The following data cover 13 films with (001) faces that contain phosphorus. For each, the table gives the mean nearest-neighbour distance, surface energy and work function, calculated with PBEsol in VASP 6.6.1.

| crystal | crystal structure | film | mean nearest-neighbour distance (Å) | surface energy (J/m²) | work function (eV) |
|---|---|---|---|---|---|
| GdP(001) | rock salt | 14.1 Å | 2.80 | 0.83 | 4.03 |
| CoWP(001) | Pnma | 6.7 Å | 2.23 | 2.85 | 4.34 |
| ScP(001) | rock salt | 10.5 Å | 2.59 | 0.89 | 4.45 |
| Ga2AsP(001) | C2/m | 13.4 Å | 2.38 | 0.96 | 4.48 |
| GaP(001) | rock salt | 10.2 Å | 2.47 | 0.48 | 4.68 |
| InP(001) | rock salt | 8.2 Å | 2.69 | 0.52 | 4.85 |
| WP(001) | Pnma | 9.3 Å | 2.44 | 2.46 | 4.89 |
| TaP4(001) | C2/c | 5.5 Å | 2.26 | 0.89 | 4.91 |
| GaAlP2(001) | Pmmn | 21.6 Å | 2.49 | 0.68 | 4.95 |
| NbPS(001) | Immm | 6.0 Å | 2.42 | 1.57 | 5.01 |
| CoP(001) | Pnma | 13.7 Å | 2.18 | 1.78 | 5.08 |
| NiP2(001) | C2/c | 7.3 Å | 2.17 | 1.78 | 5.10 |
| CuP2(001) | P2_1/c | 10.3 Å | 2.21 | 1.34 | 5.25 |

- The mean nearest-neighbour distance ranges from 2.17 Å for NiP2(001) to 2.80 Å for GdP(001).
- The surface energy and the mean nearest-neighbour distance tend to run in opposite directions here. Where the surface energy is higher, the mean nearest-neighbour distance is mostly smaller.
- One exception is WP(001). Its surface energy is higher than that of CuP2(001) (2.46 J/m² against 1.34 J/m²), yet its mean nearest-neighbour distance is larger (2.44 Å against 2.21 Å).